Below, 10 crystals with the Heusler structure are listed together with their net spin moment per atom and lattice parameter a. All values were obtained from calculations with r2SCAN in the unnamed code.

```
crystal	net moment per atom (μB)	a (Å)
TmInAg2	0.395	6.95
TmInAu2	0.400	6.95
TmInCu2	0.422	6.56
TaFeRu2	1.184	6.15
VRuGe2	0.681	6.10
MnRh2Ge	1.253	6.04
MnCo2Sb	1.500	5.97
VFeRu2	1.165	5.96
GaFeCo2	1.293	5.67
AlFeCo2	1.255	5.66
```

A larger lattice parameter a is in general accompanied by a smaller net spin moment per atom. An exception is formed by MnRh2Ge and VFeRu2: MnRh2Ge has the larger lattice parameter a (6.04 Å against 5.96 Å), yet its net spin moment per atom is larger (1.253 μB against 1.165 μB). Although the lattice parameter a is almost equal for TaFeRu2 (6.15 Å) and VRuGe2 (6.10 Å), the net spin moment per atom differs markedly, being 1.184 μB and 0.681 μB respectively. No steady trend in the net spin moment per atom is seen along the series TmInCu2 0.422 μB, TmInAg2 0.395 μB, TmInAu2 0.400 μB, in which a single element moves down its group.